I've put the elastic constant C13 and elastic constant C44 of 12 crystals of three elements into the table below. The figures come from MACE-MPA-0 calculations run in MACE 0.3.16.

| crystal | structure | C13 (GPa) | C44 (GPa) |
|---|---|---|---|
| Ga2TeS | P4/mmm | 30.75 | 20.4 |
| NiAgIr6 | P-6m2 | 203.40 | 72.8 |
| Cu4SnAs | P4mm | 78.90 | 15.9 |
| TaNb2Ru9 | P-3m1 | 165.56 | 93.5 |
| ZrCrRu2 | P4/mmm | 154.33 | 66.7 |
| SmZnSi | P4/nmm | 48.60 | 41.3 |
| AlBO3 | R-3c | 92.91 | 94.8 |
| In2Ni2Au | P3m1 | 58.87 | 37.2 |
| CaBi2O6 | P4_2/mnm | 69.65 | 36.4 |
| NaAlH4 | I-4m2 | 16.08 | 3.6 |
| Sc2CuO4 | I4/mmm | 24.76 | 2.3 |
| Cd2AsI | P-6m2 | 22.05 | 0.9 |

On the whole, crystals with a higher elastic constant C44 also have a higher elastic constant C13, though not without exceptions. Take SmZnSi and Cu4SnAs, which do not fit: the elastic constant C44 of SmZnSi is higher (41.3 GPa, against 15.9 GPa for Cu4SnAs), whilst its elastic constant C13 is lower (48.60 GPa, against 78.90 GPa). AlBO3 has the highest elastic constant C44 in the table, at 94.8 GPa, and Cd2AsI the lowest, at 0.9 GPa.